In this table, 11 point defects in crystals that contain tin appear with their change in volume per atom, density of states near the Fermi level and distance to the site's neighbours. None of the numbers were measured. All were calculated with PBE in GPAW 26.7.0.

| crystal | crystal structure | defect | change in volume (%) | DOS within 0.4 eV of the Fermi level (states/eV per atom) | mean distance to neighbours (Å) |
|---|---|---|---|---|---|
| LiPd2Sn | Heusler | Fe-doped, cell of 32 atoms | −0.625 | 0.433 | 2.709 |
| Ge2Sn | P3m1 | Si-doped, cell of 24 atoms | −0.620 | 0.089 | 2.617 |
| Ge5Sn | P3m1 | In-doped, cell of 24 atoms | −0.271 | 0.123 | 2.616 |
| LaCu2Sn2 | P4/nmm | 12.5% Sb | −0.134 | 0.341 | 2.621 |
| Si2Ge3Sn | P3m1 | S-doped, cell of 24 atoms | −0.085 | 0.224 | 2.655 |
| GeSn | zinc blende | 25% In | −0.080 | 0.324 | 2.668 |
| Si2Ge3Sn5 | Cm | 11.1% Al | 0.009 | 0.132 | 2.602 |
| Si5Ge3SnC3 | Pm | 10% Al | 0.143 | 0.106 | 2.032 |
| Si3Ge2Sn | P3m1 | Al-doped, cell of 24 atoms | 0.618 | 0.106 | 2.517 |
| Si2GeSnC2 | I-4m2 | Bi-doped, cell of 30 atoms | 1.462 | 0.177 | 2.300 |
| LiSnTeSe | R3m | 25% Br | 3.816 | 0.353 | 2.953 |

At the top end of the distance to the site's neighbours range stands LiSnTeSe with 25% Br with 2.953 Å. The bottom end is Si5Ge3SnC3 with 10% Al with 2.032 Å. On the whole, density of states near the Fermi level follows distance to the site's neighbours: where the distance to the site's neighbours is larger, the density of states near the Fermi level tends to be higher. For Si-doped Ge2Sn and Bi-doped Si2GeSnC2 the tendency is reversed: distance to the site's neighbours 2.617 Å against 2.300 Å, density of states near the Fermi level 0.089 states/eV per atom against 0.177 states/eV per atom, so Si-doped Ge2Sn has the larger distance to the site's neighbours but the lower density of states near the Fermi level.